Calculated with HSE06 in VASP, the minimum direct gaps of 9 crystals that contain sulfur are collected in the table below. Before these calculations, all structures were relaxed with PBEsol. Unlike the other columns, the mean atomic mass comes directly from the formula.

\begin{tabular}{lrr}
\hline
crystal & minimum direct gap (eV) & mean atomic mass (u) \\
\hline
Mg5SeS4 (R3m) & 3.8 & 32.87 \\
Sc2GaInS6 (Cm) & 2.7 & 46.68 \\
CoAsS (P2\_13) & 2.0 & 55.30 \\
CdZnS2 (P-4m2) & 2.6 & 60.48 \\
LaCuSO (P4/nmm) & 2.9 & 62.63 \\
Zn3Cd3TeS5 (P3m1) & 0.5 & 68.44 \\
CdS (NiAs type) & 1.8 & 72.23 \\
Zn3HgSe2S2 (P3m1) & 1.8 & 77.35 \\
Pb6SeS5 (P-3m1) & 0.7 & 123.54 \\
\hline
\end{tabular}

Of all entries, Mg5SeS4 has the largest minimum direct gap, at 3.8 eV, and Zn3Cd3TeS5 the smallest, at 0.5 eV. Where the mean atomic mass is higher, the minimum direct gap tends to be smaller. Not every pair follows this. For LaCuSO, the mean atomic mass is higher than for CoAsS (62.63 u against 55.30 u), but the minimum direct gap is larger (2.9 eV against 2.0 eV). A further exception is Zn3HgSe2S2: its mean atomic mass of 77.35 u is higher than the 68.44 u of Zn3Cd3TeS5, yet its minimum direct gap, 1.8 eV, is larger than that of Zn3Cd3TeS5 (0.5 eV).